### Overview of effective electron mass and band gap in crystals that contain nitrogen

For this table we calculated the effective electron mass and band gap of 11 crystals that contain nitrogen, using optB88-vdW as implemented in VASP 6.6.1. We started from structures that had been relaxed with r2SCAN. Unlike the other columns, the mean atomic mass is worked out from the formula alone.

```json
[
  {"crystal": "LiH2N", "structure": "I-4", "mean atomic mass (u)": 6, "electron mass (mₑ)": 0.6, "band gap (eV)": 3.420},
  {"crystal": "Al3B5N8", "structure": "Cm", "mean atomic mass (u)": 15, "electron mass (mₑ)": 0.4, "band gap (eV)": 3.476},
  {"crystal": "Si3Ge2SnN8", "structure": "Pm", "mean atomic mass (u)": 33, "electron mass (mₑ)": 0.4, "band gap (eV)": 2.621},
  {"crystal": "Sc2AlN3", "structure": "Immm", "mean atomic mass (u)": 26, "electron mass (mₑ)": 0.3, "band gap (eV)": 0.534},
  {"crystal": "Sc2AlGaN4", "structure": "P3m1", "mean atomic mass (u)": 30, "electron mass (mₑ)": 0.3, "band gap (eV)": 2.731},
  {"crystal": "Al2PN", "structure": "Cm", "mean atomic mass (u)": 25, "electron mass (mₑ)": 0.3, "band gap (eV)": 0.671},
  {"crystal": "NaAuC2N2", "structure": "R-3", "mean atomic mass (u)": 45, "electron mass (mₑ)": 0.2, "band gap (eV)": 1.506},
  {"crystal": "YScIn2N4", "structure": "I-4m2", "mean atomic mass (u)": 52, "electron mass (mₑ)": 0.2, "band gap (eV)": 1.143},
  {"crystal": "AlIn2N3", "structure": "Immm", "mean atomic mass (u)": 50, "electron mass (mₑ)": 0.1, "band gap (eV)": 0.974},
  {"crystal": "AlIn3N4", "structure": "Pm", "mean atomic mass (u)": 53, "electron mass (mₑ)": 0.1, "band gap (eV)": 0.406},
  {"crystal": "Ga3In2N5", "structure": "I-4m2", "mean atomic mass (u)": 51, "electron mass (mₑ)": 0.1, "band gap (eV)": 0.542}
]
```

Looking at band gap and effective electron mass side by side, most crystals with a larger band gap also show a larger effective electron mass. The trend does not hold for AlIn2N3 and Sc2AlN3. AlIn2N3 has a larger band gap than Sc2AlN3 (0.974 eV and 0.534 eV). Its effective electron mass of 0.1 mₑ is still smaller than the 0.3 mₑ of Sc2AlN3. If you split the table, the 4 crystals that contain indium come to a mean band gap of 0.766 eV, compared with 2.137 eV for the rest.